Listed here are 8 crystals of four elements together with their maximum lasting d-shell moment and Sommerfeld coefficient. The calculations used PBEsol+DMFT as implemented in w2dynamics 1.1.5 on the bands of Quantum ESPRESSO 7.5. Geometries come from a prior relaxation with r2SCAN+D3(BJ). The calculations assume a paramagnet at 600 K. The column of mean atomic mass is taken from the formulas alone.

| crystal | max. lasting moment of a d shell (μB) | mean atomic mass (u) | Sommerfeld coefficient γ (mJ/(K²·mol of atoms)) |
|---|---|---|---|
| Hf2VTe2S4 (C2/m) | 1.75 | 88 | 5.3 |
| ZrHfV2Se8 (C2/m) | 1.11 | 84 | 4.7 |
| Zr2TiVS8 (P-3m1) | 0.93 | 45 | 3.5 |
| V2WSe4S2 (P3m1) | 0.55 | 74 | 3.1 |
| NbPt2Te3Se3 (P3m1) | 0.37 | 123 | 1.8 |
| NbW2MoS8 (Pmm2) | 0.12 | 68 | 0.6 |
| TiWSe2S2 (P3m1) | 0.06 | 76 | 0.6 |
| TiMoSe2S2 (P3m1) | 0.05 | 61 | 0.4 |

Crystals with a larger Sommerfeld coefficient mostly have a larger maximum lasting d-shell moment as well. Averaged over the 4 crystals that contain vanadium, the maximum lasting d-shell moment is 1.08 μB. The remaining crystals average 0.15 μB. At the top of the range in maximum lasting d-shell moment stands Hf2VTe2S4 with 1.75 μB. At the bottom stands TiMoSe2S2 with 0.05 μB.

Some of these crystals exist only on paper, and calculations like these cannot show which ones can be made.